Calculations with PBE in the unnamed code were carried out for 13 crystals that contain oxygen, and the resulting volumes per atom are collected below. Mean atomic masses were determined from the formulae and are not outputs of the calculations.

| crystal | structure | volume per atom (Å³) | mean atomic mass (u) |
|---|---|---|---|
| In6O | P-31c | 24.6 | 100.70 |
| Cd2BiO2 | P4/mmm | 21.6 | 93.16 |
| MnO | zinc blende | 13.8 | 35.47 |
| Mg3O | P4/mmm | 17.5 | 22.23 |
| PbTiO3 | cubic perovskite | 12.5 | 60.61 |
| SnO | Pmma | 18.5 | 67.35 |
| SnO2 | Pbcn | 12.3 | 50.24 |
| NiO | R-3m | 9.2 | 37.35 |
| ZnBe2O3 | Cmc2_1 | 8.4 | 21.90 |
| CO2 | I-42d | 7.8 | 14.67 |
| HfO2 | P4_2/mnm | 12.8 | 70.16 |
| Ta4O | P-43m | 17.0 | 147.96 |
| BiO5 | P-43m | 13.9 | 48.16 |

At the ends of the range of the volume per atom stand In6O (24.6 Å³) and CO2 (7.8 Å³). A general tendency is seen: as the volume per atom becomes larger, the mean atomic mass mostly becomes higher too. One departure from this is found for Mg3O compared with PbTiO3. The volume per atom is larger for Mg3O (17.5 Å³ against 12.5 Å³), but the mean atomic mass is lower (22.23 u against 60.61 u).